Using the unnamed code with r2SCAN+D3(BJ)-ATM, we calculated the maximum shift of a host atom and gap between filled and empty levels for 10 point defects in crystals that contain sulfur. The table shows what came out.

| crystal | crystal structure | defect | max. shift of a host atom (Å) | gap between filled and empty levels (eV) |
|---|---|---|---|---|
| Mo2SBr2 | Cmcm | S interstitial, cell of 31 atoms | 1.55 | 1.23 |
| Ga4In2SeS5 | – | Ga vacancy (site 3 of 4), sheet, cell of 35 atoms | 1.15 | 0.00 |
| Zr2TiSe4S2 | P3m1 | F interstitial, cell of 37 atoms | 0.39 | 0.00 |
| ZrTiS4 | P-3m1 | S interstitial, cell of 25 atoms | 0.27 | 0.00 |
| CuBiS2 | Pnma | Bi vacancy, cell of 31 atoms | 0.22 | 0.00 |
| GaInSeS | P3m1 | Se vacancy (next to 3 Ga), cell of 31 atoms | 0.13 | 0.31 |
| ZrSnSe2S2 | P3m1 | Sn-on-Se antisite (next to 3 Sn), cell of 24 atoms | 0.12 | 0.00 |
| In4SeS5 | C2 | Se-on-S antisite (site 3 of 3), cell of 40 atoms | 0.10 | 0.79 |
| MoS2 | P6_3/mmc | Li interstitial, cell of 25 atoms | 0.09 | 0.00 |
| Hf5Se9S | P3m1 | Se-on-S antisite, cell of 60 atoms | 0.04 | 0.79 |

Of the crystals in the table, the S interstitial in Mo2SBr2 has the largest maximum shift of a host atom, at 1.55 Å, and the Se-on-S antisite in Hf5Se9S has the smallest maximum shift of a host atom, at 0.04 Å. We see no clear link between the gap between filled and empty levels and the maximum shift of a host atom among these crystals.